Results for point defects in crystals that contain platinum: maximum gap near the Fermi level and maximum shift of a host atom

We calculated maximum gap near the Fermi level and maximum shift of a host atom for 8 point defects in crystals that contain platinum. All values come from PBE calculations carried out in CP2K 2026.2.

| crystal | crystal structure | defect | max. gap near the Fermi level (eV) | max. shift of a host atom (Å) |
|---|---|---|---|---|
| PtSnSeS3 | Ima2 | Se-on-S antisite (next to 2 Pt and 1 Sn), cell of 24 atoms | 0.5 | 0.0 |
| PtS | P4_2/mmc | S-on-Pt antisite, −1% biaxial strain in the (001) plane, cell of 32 atoms | 0.3 | 0.0 |
| KPt2Se3 | R-3m | K vacancy, cell of 23 atoms | 0.9 | 0.1 |
| Rb2PtBr6 | Fm-3m | Br vacancy, cell of 35 atoms | 0.4 | 0.2 |
| K2PtC2 | P-3m1 | O interstitial, cell of 31 atoms | 0.3 | 0.6 |
| PdPtS4 | – | Pd vacancy, sheet, cell of 35 atoms | 0.4 | 0.6 |
| PtSe2 | – | Pt vacancy, sheet, cell of 35 atoms | 0.4 | 0.7 |
| CdPtF6 | R-3 | Cd interstitial, cell of 33 atoms | 1.2 | 1.0 |

Within this set, there is no evident tendency linking maximum gap near the Fermi level with maximum shift of a host atom.